**Calculated change in volume per atom and substitution energy for point defects in crystals that contain selenium**

19 point defects in crystals that contain selenium with their change in volume per atom and substitution energy, calculated with rev-vdW-DF2 in VASP 6.6.1.

| crystal | crystal structure | defect | change in volume (%) | substitution energy (eV) |
|---|---|---|---|---|
| MoSeS | P-6m2 | Sc-doped, cell of 24 atoms | 1.7 | 0.0 |
| W2Se3S | P3m1 | I-doped, cell of 24 atoms | 0.9 | 1.7 |
| ZrSe2 | CdI2 type | Y-doped, cell of 27 atoms | 0.7 | −0.2 |
| W2TeSe2S | P3m1 | Br-doped, cell of 24 atoms | 0.4 | 1.3 |
| WMoSe2S2 | P-6m2 | Ta-doped, cell of 24 atoms | 0.3 | −0.9 |
| PtSnSe4 | P-3m1 | Sb-doped, cell of 24 atoms | 0.0 | 0.6 |
| GaIn3Te2Se2 | P3m1 | Sb-doped, cell of 32 atoms | −0.5 | 1.2 |
| NbW3Se6S2 | P3m1 | P-doped, cell of 36 atoms | −0.6 | 1.2 |
| GeBi4Se7 | P-3m1 | Pb-doped, cell of 36 atoms | −0.7 | 0.3 |
| TiPtSe2S2 | P-3m1 | Ga-doped, cell of 24 atoms | −0.9 | −0.2 |
| TaWTeSe3 | P3m1 | Fe-doped, cell of 24 atoms | −1.0 | 1.1 |
| GaIn3Se4 | P3m1 | Zn-doped, cell of 32 atoms | −1.1 | 0.3 |
| WMoTe3Se | P-3m1 | Cl-doped, cell of 36 atoms | −1.1 | 0.2 |
| TiTeSe | P-6m2 | Sb-doped, cell of 24 atoms | −1.4 | 1.0 |
| MoTeSe | P6_3mc | P-doped, cell of 24 atoms | −2.1 | 0.4 |
| HfPt2SnSe8 | P2/m | Fe-doped, cell of 24 atoms | −2.2 | 0.4 |
| VMoTe3Se | P3m1 | Br-doped, cell of 24 atoms | −2.2 | −0.2 |
| Ga2TeSe | R3m | P-doped, −1.2% biaxial strain in the (0001) plane, cell of 28 atoms | −2.4 | 1.2 |
| PdPtSe4 | P2_1/c | Cu-doped, cell of 24 atoms | −3.7 | 0.7 |

Change in volume per atom is largest for Sc-doped MoSeS (1.7 %) and smallest for Cu-doped PdPtSe4 (−3.7 %). Here, knowing substitution energy says little about change in volume per atom.

Neutral defects only, with energies taken relative to the pure elements as the source and sink of atoms.